Computed distance to the site's neighbours, density of states near the Fermi level and change in volume per atom across point defects in crystals that contain carbon

We report the distance to the site's neighbours, density of states near the Fermi level and change in volume per atom of 18 point defects in crystals that contain carbon. The values were obtained from PBEsol calculations in VASP 6.6.1.

```
crystal    crystal structure                                          defect  mean distance to neighbours (Å)  DOS within 0.4 eV of the Fermi level (states/eV per atom)  change in volume (%)
In2Fe2SeC               P4mm                       S-doped, cell of 24 atoms                            2.185                                                      0.571                -0.995
Si3GeC2                 Imm2                                           10% N                            1.946                                                      0.103                -0.585
Hf4C3N                  R-3m                       O-doped, cell of 32 atoms                            2.329                                                      0.199                -0.522
ZrTa3C4                 C2/m                                         8.33% W                            2.232                                                      0.306                -0.455
HfC                rock salt                       N-doped, cell of 32 atoms                            2.303                                                      0.145                -0.385
NbWSiC                  Pmm2                                         12.5% N                            2.188                                                      0.425                -0.354
VAlC2                   P3m1  25% Zn, +2% biaxial strain in the (0001) plane                            2.102                                                      0.375                -0.328
HfTiC2                  C2/m                                        12.5% Nb                            2.226                                                      0.172                 0.509
YHfC4                   Pmmm                                          25% Ca                            2.790                                                      0.216                 0.586
MoCS                  Cmc2_1                      Cl-doped, cell of 36 atoms                            2.169                                                      0.239                 0.747
HfTa2C3                 Immm                                         16.7% B                            2.279                                                      0.271                 1.477
TiTa2C3               I4/mmm                      Zr-doped, cell of 30 atoms                            2.264                                                      0.305                 1.491
Hf3Ta2C5                Immm                                           20% B                            2.295                                                      0.226                 1.753
WC                   WC type                      Cl-doped, cell of 36 atoms                            2.307                                                      0.137                 1.978
Ti7C2N5                 C2/m                                           10% P                            2.299                                                      0.375                 4.170
Hf2SiC                  Imm2                                          25% Sn                            2.358                                                      0.619                 4.321
SiC                       Pm                       O-doped, cell of 24 atoms                            2.227                                                      0.107                 4.721
Hf5CN4                  Immm                                          25% Cl                            2.957                                                      0.412                29.034
```

The data give no clear sign that the density of states near the Fermi level depends on the change in volume per atom. Of all crystals listed, Hf2SiC with 25% Sn has the highest density of states near the Fermi level (0.619 states/eV per atom), while Si3GeC2 with 10% N has the lowest density of states near the Fermi level (0.103 states/eV per atom).